Computed density and transverse speed of sound, crystals that contain nitrogen

For 11 crystals that contain nitrogen, the density and transverse speed of sound below were calculated with PBEsol in VASP 6.6.1. Unlike the other columns, the mean atomic mass comes from the formula, not from the calculations.

```
crystal     structure  mean atomic mass (u)  density (g/cm³)  transverse speed of sound (km/s)
Sr3CaBr2N2         Pm                    61            4.447                               2.6
ScN         NiAs type                    29            4.236                               5.5
AlGaIn4N6        P3m1                    53            6.353                               3.2
Hf2N2O         I4/mmm                    80            7.830                               2.4
HfTi2MoN4        Pmm2                    53            8.914                               4.3
ZrV3N4          Pm-3m                    38            6.584                               5.1
AlB3N4             Cm                    14            3.419                               8.0
Al2Ga2PN3          Pm                    33            4.273                               4.4
Nb2WCN2          Amm2                    68           10.735                               4.8
Sc2AlInN4        Pmmm                    36            5.485                               5.1
LuTi3N4         Pm-3m                    47            7.618                               4.9
```

As a tendency, the mean atomic mass is lower where the transverse speed of sound is higher. Nb2WCN2 and AlGaIn4N6 go against it. Although the transverse speed of sound of Nb2WCN2 (4.8 km/s) is higher than that of AlGaIn4N6 (3.2 km/s), its mean atomic mass (68 u) is higher than the 53 u of AlGaIn4N6. Likewise, ZrV3N4 has a higher transverse speed of sound than Al2Ga2PN3, 5.1 km/s compared with 4.4 km/s, and still its mean atomic mass is higher, 38 u compared with 33 u. Of these, AlB3N4 has the highest transverse speed of sound (8.0 km/s) and Hf2N2O the lowest transverse speed of sound (2.4 km/s).